**Calculated density of states near the Fermi level and Fermi velocity for crystals that contain lead**

For 13 crystals that contain lead I calculated the density of states near the Fermi level and Fermi velocity with r2SCAN, using VASP 6.6.1. The results are in the table. I did not relax the structures with the method used for these numbers. They were relaxed with PBE first. Mean atomic mass is taken from the formula and is not an output of the runs.

| crystal | structure | DOS within 0.2 eV of the Fermi level (states/eV per atom) | mean atomic mass (u) | mean Fermi velocity (×10⁵ m/s) |
|---|---|---|---|---|
| ZnPbS2 | P4/mmm | 0.2 | 84.17 | 7.4 |
| TiPbAsN | P3m1 | 0.4 | 86.00 | 7.6 |
| SiSnPbC | P3m1 | 0.3 | 91.50 | 8.3 |
| CaPbP | P-6m2 | 0.3 | 92.75 | 6.5 |
| TiSnPbC | P3m1 | 0.6 | 96.45 | 2.8 |
| GeSnPbC | P3m1 | 0.5 | 102.64 | 6.4 |
| GeSnPbC | Pmm2 | 0.3 | 102.64 | 6.7 |
| Cu2AgPb | F-43m | 0.2 | 110.54 | 11.1 |
| GePb2C | P-4m2 | 0.3 | 124.76 | 4.1 |
| BaPbP | P-6m2 | 0.3 | 125.17 | 6.3 |
| Mn2HgPb | P4/mmm | 0.5 | 129.42 | 6.0 |
| CrPb | NiAs type | 0.6 | 129.60 | 5.6 |
| TaSnPbC | P3m1 | 0.6 | 129.72 | 4.5 |

Sorting by Fermi velocity roughly reverses the order by density of states near the Fermi level, since higher Fermi velocities tend to come with lower densities of states near the Fermi level. I note GeSnPbC (P3m1) against GePb2C as an exception: the Fermi velocity is 6.4 ×10⁵ m/s vs. 4.1 ×10⁵ m/s, so the Fermi velocity of GeSnPbC (P3m1) is higher, while its density of states near the Fermi level, 0.5 states/eV per atom, is higher than the 0.3 states/eV per atom I get for GePb2C.

For CaPbP I get a Fermi velocity of 6.5 ×10⁵ m/s and for GeSnPbC (P3m1) one of 6.4 ×10⁵ m/s, so nearly the same. Their densities of states near the Fermi level, 0.3 states/eV per atom and 0.5 states/eV per atom, are clearly apart. I get the highest Fermi velocity for Cu2AgPb, at 11.1 ×10⁵ m/s, and the lowest Fermi velocity for TiSnPbC, at 2.8 ×10⁵ m/s.